Ran 13 crystals of two elements in the unnamed code with PBEsol. The table lists the resulting density, bulk modulus and volume per atom. Not computed: mean atomic mass. It is fixed by the formula.

| crystal | density (g/cm³) | bulk modulus (GPa) | mean atomic mass (u) | volume per atom (Å³) |
|---|---|---|---|---|
| GeO2 (P3_221) | 4.25 | 37.42 | 34.9 | 13.638 |
| TaC (NiAs type) | 13.91 | 315.36 | 96.5 | 11.519 |
| SiGe (Imm2) | 3.93 | 81.21 | 50.4 | 21.279 |
| Ag8Sn (I4/mmm) | 10.47 | 110.68 | 109.1 | 17.303 |
| Si3P4 (P31c) | 2.48 | 64.81 | 29.7 | 19.883 |
| NbW8 (I4/mmm) | 18.19 | 306.49 | 173.7 | 15.860 |
| SiGe7 (P-43m) | 4.97 | 71.03 | 67.1 | 22.421 |
| SiGe9 (I-4m2) | 5.03 | 70.49 | 68.2 | 22.502 |
| MnS (Cmc2_1) | 3.74 | 56.16 | 43.5 | 19.311 |
| Sc3S2 (R-3m) | 3.50 | 89.07 | 39.8 | 18.875 |
| CrP (Pnma) | 5.87 | 221.24 | 41.5 | 11.731 |
| Nb3S4 (P6_3/m) | 5.13 | 103.20 | 58.1 | 18.814 |
| TiCu3 (Fm-3m) | 7.97 | 160.94 | 59.6 | 12.427 |

The bulk modulus of TaC is the highest here, 315.36 GPa. That of GeO2 is the lowest, 37.42 GPa. Crystals with a higher density mostly have a higher bulk modulus too. Not without exceptions. Compare GeO2 and Sc3S2. GeO2 has the higher density, 4.25 g/cm³ against 3.50 g/cm³. But its bulk modulus is lower, 37.42 GPa against 89.07 GPa. Same for Ag8Sn and CrP. Ag8Sn has the higher density, 10.47 g/cm³ against 5.87 g/cm³. Its bulk modulus of 110.68 GPa is still lower than the 221.24 GPa of CrP. Of these crystals, 4 contain germanium. Their bulk moduli average 65.04 GPa, against 158.66 GPa for the others.